Data set: density of states near the Fermi level and minimum optical phonon frequency of crystals of the Cu3Au type

The data set covers 7 crystals of the Cu3Au type. For each of them the density of states near the Fermi level and minimum optical phonon frequency were calculated in VASP 6.6.1 with LDA, and the results are listed in the table.

```
crystal  DOS within 0.2 eV of the Fermi level (states/eV per atom)  min. optical phonon at Γ (cm⁻¹)
Ni3Au                                                         1.70                           143.37
CoNi3                                                         1.48                           219.39
Ni3Ge                                                         0.56                           173.80
YIn3                                                          0.44                            97.16
LuIn3                                                         0.42                            91.95
MgIn3                                                         0.37                            63.72
Ag3Bi                                                         0.29                            69.21
```

Looking at the density of states near the Fermi level and the minimum optical phonon frequency side by side, the two tend to increase together: a higher density of states near the Fermi level mostly comes with a higher minimum optical phonon frequency. One departure from this trend is Ni3Au: its density of states near the Fermi level of 1.70 states/eV per atom is higher than that of CoNi3 (1.48 states/eV per atom), yet its minimum optical phonon frequency, 143.37 cm⁻¹, is lower than the 219.39 cm⁻¹ of CoNi3. For the 3 crystals that contain nickel, the mean minimum optical phonon frequency comes to 178.85 cm⁻¹, against 80.51 cm⁻¹ for the other entries.